**Calculated formation energy and net spin moment per atom for crystals that contain sodium**

We calculate the formation energy and net spin moment per atom of 6 crystals that contain sodium with PBE, running VASP 6.6.1, and collect the results in this table. The formula alone fixes the mean atomic mass, so this column is not a calculated result.

| crystal | formation energy (eV/atom) | mean atomic mass (u) | net moment per atom (μB) |
|---|---|---|---|
| NaCrO2 (R-3m) | −1.63 | 27 | 0.74 |
| Na4RuO4 (I4/m) | −1.31 | 29 | 0.22 |
| K2NaMnAs2 (Ibam) | −0.38 | 51 | 0.67 |
| NaGdGa6 (P4/mmm) | −0.24 | 75 | 0.88 |
| NaEuCd2 (P4/mmm) | −0.20 | 100 | 1.81 |
| NaFeSn (P6_3/mmc) | 0.29 | 66 | 0.89 |

At 1.81 μB, the net spin moment per atom of NaEuCd2 is the largest in the table. Na4RuO4 sits at the other end with 0.22 μB. The data show a tendency for the mean atomic mass to follow the net spin moment per atom, so crystals with a larger net spin moment per atom mostly show a higher mean atomic mass. NaCrO2 and Na4RuO4 run against this tendency: NaCrO2 has the larger net spin moment per atom (0.74 μB against 0.22 μB), yet its mean atomic mass is lower (27 u against 29 u).